**A table of electron affinity, band gap and ionisation energy for films that contain silver**

The table below gives the electron affinity, band gap and ionisation energy for 10 films that contain silver. All numbers come from HSE06 calculations run in VASP 6.6.1. A relaxation with r2SCAN was done first. The calculations here use the resulting structures.

```
crystal            crystal structure    film  electron affinity (eV)  band gap (eV)  ionisation energy (eV)
CuAgS(010)                      Cmcm  13.4 Å                   4.236          1.259                    5.50
Cs3K2AgSb2(11-20)               R-3m   9.3 Å                   2.097          0.578                    2.68
BaAgAs(11-20)               P6_3/mmc   6.8 Å                   3.402          0.512                    3.91
Ag2O(111)                      Pn-3m  10.9 Å                   4.298          1.446                    5.74
Ag2HgGeSe4(100)                I-42m  14.7 Å                   5.313          1.128                    6.44
InAgSe2(110)                   I-42d  10.7 Å                   4.385          1.877                    6.26
Ga2AgAsSe2(100)                I-4m2   8.0 Å                   4.379          0.410                    4.79
In2AgAsSe2(100)                I-4m2  10.7 Å                   4.614          0.193                    4.81
AgSbSe(010)                     Pnma   4.3 Å                   4.494          0.808                    5.30
Ag2O3(110)                      Fdd2  16.2 Å                   6.130          0.897                    7.03
```

Ag2O3(110) has an electron affinity of 6.130 eV. This is the largest electron affinity in the table. Cs3K2AgSb2(11-20) has the smallest electron affinity, at 2.097 eV. Crystals with a larger electron affinity tend to have a higher ionisation energy as well. This is a general trend and not a strict rule. The trend does not hold for In2AgAsSe2(100) and Ag2O(111). In2AgAsSe2(100) has an electron affinity of 4.614 eV, while Ag2O(111) has 4.298 eV. However, In2AgAsSe2(100) has an ionisation energy of 4.81 eV, which is lower than the 5.74 eV of Ag2O(111). Ga2AgAsSe2(100) and CuAgS(010) also do not follow the tendency. Of the two, Ga2AgAsSe2(100) has the larger electron affinity, 4.379 eV compared with 4.236 eV. Its ionisation energy, however, is lower. It is 4.79 eV for Ga2AgAsSe2(100) and 5.50 eV for CuAgS(010).